For this report, the defect formation energy and density of states near the Fermi level of 10 lanthanum vacancies were calculated with r2SCAN using the unnamed code, and the results are collected in the following table.

| crystal | crystal structure | defect | defect formation energy (eV) | DOS within 0.4 eV of the Fermi level (states/eV per atom) |
|---|---|---|---|---|
| LaIr3Ge2 | P6/mmm | La vacancy, cell of 35 atoms | 4.6 | 0.380 |
| LaPt3Si | P4mm | La vacancy, cell of 29 atoms | 4.5 | 0.380 |
| LaYAl6 | P-6m2 | La vacancy, cell of 47 atoms | 3.8 | 0.360 |
| LaSi2 | I4_1/amd | La vacancy, cell of 29 atoms | 3.8 | 0.410 |
| LaAu | Cmcm | La vacancy, −0.5% biaxial strain in the (001) plane, cell of 23 atoms | 2.6 | 0.787 |
| LaY | R3m | La vacancy (site 2 of 3), cell of 23 atoms | 2.1 | 1.516 |
| La4Mg3Zn | Im-3m | La vacancy, cell of 31 atoms | 2.0 | 0.988 |
| La2C3 | I-43d | La vacancy, cell of 39 atoms | 2.0 | 0.457 |
| La | fcc | La vacancy, cell of 35 atoms | 1.4 | 1.579 |
| Ca3La3Pb2 | R-3m | La vacancy, cell of 31 atoms | 1.0 | 0.756 |

The two ends of the range of defect formation energy are the La vacancy in LaIr3Ge2, with the highest defect formation energy of 4.6 eV, and the La vacancy in Ca3La3Pb2, with the lowest defect formation energy of 1.0 eV. There is a tendency in the table for a higher density of states near the Fermi level to go together with a lower defect formation energy, even if not every crystal fits it. When the La vacancy in LaY and the La vacancy in Ca3La3Pb2 are compared, the tendency is reversed: the La vacancy in LaY has the higher density of states near the Fermi level, 1.516 states/eV per atom against 0.756 states/eV per atom, yet its defect formation energy is higher, 2.1 eV against 1.0 eV. The defects are taken to be neutral, and their energies are given for atoms exchanged with the pure elements.